**Maximum shift of a host atom and outward shift of the neighbours across point defects in crystals that contain hafnium**

This table holds maximum shift of a host atom and outward shift of the neighbours for 8 point defects in crystals that contain hafnium. The values come from SevenNet-l3i5+D3(BJ) calculations in SevenNet 0.13.0.

| crystal | crystal structure | defect | max. shift of a host atom (Å) | mean outward shift of neighbours (Å) |
|---|---|---|---|---|
| Zr3HfO8 | I-42m | O vacancy (next to 1 Hf and 1 Zr), cell of 23 atoms | 0.119 | -0.074 |
| HfSnO4 | Cmmm | Hf-on-Sn antisite, cell of 24 atoms | 0.007 | 0.000 |
| ZrHf2S6 | R-3 | Zr-on-Hf antisite, cell of 36 atoms | 0.026 | 0.024 |
| HfSnS4 | P-3m1 | Sn-on-Hf antisite, cell of 24 atoms | 0.046 | 0.046 |
| HfSe2 | CdI2 type | Hf vacancy, +1.5% biaxial strain in the (0001) plane, cell of 26 atoms | 1.079 | 0.047 |
| HfSi2SnO8 | I-4m2 | Sn vacancy, cell of 47 atoms | 0.197 | 0.120 |
| Hf2TiS6 | P-3m1 | S vacancy (site 2 of 3), cell of 35 atoms | 0.254 | 0.251 |
| ZrHfSi2O8 | I-4m2 | Zr-on-Si antisite (site 2 of 2), cell of 36 atoms | 0.285 | 0.255 |

The Zr-on-Si antisite in ZrHfSi2O8 has the largest outward shift of the neighbours in the table (0.255 Å), and the O vacancy in Zr3HfO8 has the smallest (-0.074 Å). As a rule, a larger maximum shift of a host atom goes with a larger outward shift of the neighbours in this table. The O vacancy in Zr3HfO8 runs against this: its maximum shift of a host atom is larger than that of the Zr-on-Hf antisite in ZrHf2S6 (0.119 Å against 0.026 Å), but its outward shift of the neighbours is smaller (-0.074 Å against 0.024 Å).